Degree of spin polarisation near the Fermi level and net spin moment per atom for a set of crystals that contain germanium

The degree of spin polarisation near the Fermi level and net spin moment per atom in this table were calculated for 6 crystals that contain germanium with AM05. The calculations were run in VASP. The calculations start from structures that had been relaxed beforehand with PBEsol.

<table>
<tr><th>crystal</th><th>structure</th><th>degree of spin polarisation (%)</th><th>net moment per atom (μB)</th></tr>
<tr><td>Mn3Ge</td><td>Cu3Au type</td><td>61</td><td>1.3</td></tr>
<tr><td>Fe2Ge</td><td>P6_3/mmc</td><td>41</td><td>1.2</td></tr>
<tr><td>Mn3Ge</td><td>P6_3/mmc</td><td>53</td><td>1.1</td></tr>
<tr><td>ZrFe2Ge2</td><td>I4/mmm</td><td>52</td><td>0.4</td></tr>
<tr><td>Co3SiGe</td><td>Cmcm</td><td>15</td><td>0.2</td></tr>
<tr><td>Co3Ge2S2</td><td>R-3m</td><td>3</td><td>0.0</td></tr>
</table>

Crystals with a larger net spin moment per atom mostly also have a higher degree of spin polarisation near the Fermi level. Not every pair follows the pattern. For Fe2Ge and Mn3Ge (P6_3/mmc), the net spin moments per atom are 1.2 μB and 1.1 μB, so Fe2Ge has the larger net spin moment per atom, yet the degrees of spin polarisation near the Fermi level are 41 % and 53 %, and the degree of spin polarisation near the Fermi level of Fe2Ge is the lower one. The degree of spin polarisation near the Fermi level is highest for Mn3Ge (Cu3Au type) and lowest for Co3Ge2S2, with values of 61 % and 3 %.